Outward shift of the neighbours and maximum shift of a host atom of point defects in crystals that contain strontium

The table lists outward shift of the neighbours and maximum shift of a host atom for 8 point defects in crystals that contain strontium. We compute every value with PET-OMat-S, running UPET 0.3.1.

```
crystal     crystal structure                                                                                defect  mean outward shift of neighbours (Å)  max. shift of a host atom (Å)
SrCu2Sb2               P4/nmm                                            Sb vacancy (5-fold site), cell of 29 atoms                                −0.366                           0.47
SrAuSi3                  I4mm  Si vacancy (5-fold site), +0.75% biaxial strain in the (001) plane, cell of 24 atoms                                −0.218                           0.39
SrZrN2                   R-3m                                                   Zr-on-Sr antisite, cell of 52 atoms                                −0.303                           0.31
BaSr2Ti3O9             P4/mmm                                             O vacancy (site 4 of 4), cell of 29 atoms                                 0.090                           0.19
SrPt3P                 P4/nmm                                                          Sr vacancy, cell of 29 atoms                                −0.049                           0.18
BaSrAl8                  C2/m                                            Al vacancy (site 3 of 3), cell of 29 atoms                                −0.114                           0.16
SrAg2                    Imma                                                          Ag vacancy, cell of 23 atoms                                 0.014                           0.13
BaSrF4                 P4/mmm                                                   Ba-on-Sr antisite, cell of 24 atoms                                 0.090                           0.09
```

Of all these crystals, the Ba-on-Sr antisite in BaSrF4 shows the smallest maximum shift of a host atom at 0.09 Å, while the Sb vacancy in SrCu2Sb2 reaches 0.47 Å, the largest maximum shift of a host atom here. Maximum shift of a host atom and outward shift of the neighbours tend to pull in opposite directions here: a larger maximum shift of a host atom usually comes with a smaller outward shift of the neighbours. Take the O vacancy in BaSr2Ti3O9 and the Al vacancy in BaSrAl8. The maximum shift of a host atom of the O vacancy in BaSr2Ti3O9 is larger, 0.19 Å against 0.16 Å, but its outward shift of the neighbours, 0.090 Å, is larger than that of the Al vacancy in BaSrAl8, −0.114 Å. Among these crystals, 3 contain barium. Their maximum shift of a host atom averages 0.15 Å, compared with 0.30 Å for the others.